We calculated mean nearest-neighbour distance and density for 13 crystals of space group Cmmm that contain nitrogen. The method was PET-OMAD-S and the program was UPET 0.3.1. The results are collected in the table below. Unlike the other columns, the mean atomic mass was not computed. It is simply read off from the formula.

```
crystal	mean atomic mass (u)	mean nearest-neighbour distance (Å)	density (g/cm³)
Hf3NbN4	85.55	2.223	12.72
HfNb5N6	60.59	2.165	9.41
Zr3MoN4	53.21	2.236	7.84
Zr3NbN4	52.83	2.248	7.66
Zr4CN3	52.37	2.285	7.23
LaY3N4	57.71	2.447	6.28
Ti2CN	30.44	2.107	5.29
YSc6InN8	36.59	2.237	5.18
Sc3GaN4	32.58	2.183	5.03
Sc7InN8	33.85	2.215	4.97
Sc7GaN8	31.03	2.208	4.71
Sc7AlN8	28.36	2.184	4.36
Sc7BN8	27.35	2.132	4.30
```

Of all the crystals here, Hf3NbN4 has the highest density, with 12.72 g/cm³. The lowest density is found for Sc7BN8, with 4.30 g/cm³. Sorting the rows by density reveals a pattern. Crystals whose density is higher tend to have a mean atomic mass that is higher, though not in every case. The tendency does not hold everywhere. Take Ti2CN and Sc7InN8. The density of Ti2CN is 5.29 g/cm³ and that of Sc7InN8 is 4.97 g/cm³, so Ti2CN has the higher density. Even so, the mean atomic mass of Ti2CN is lower than that of Sc7InN8, 30.44 u compared with 33.85 u. Why is Sc7InN8 less dense than Ti2CN when its atoms are heavier? Its atoms take up more room, with 11.317 Å³ against 9.556 Å³. Density equals mean atomic mass divided by volume per atom, and here the volume wins. It helps to look at a subset. Among the crystals, 3 contain niobium. Their mean density is 9.93 g/cm³, against 5.52 g/cm³ for the remaining ones.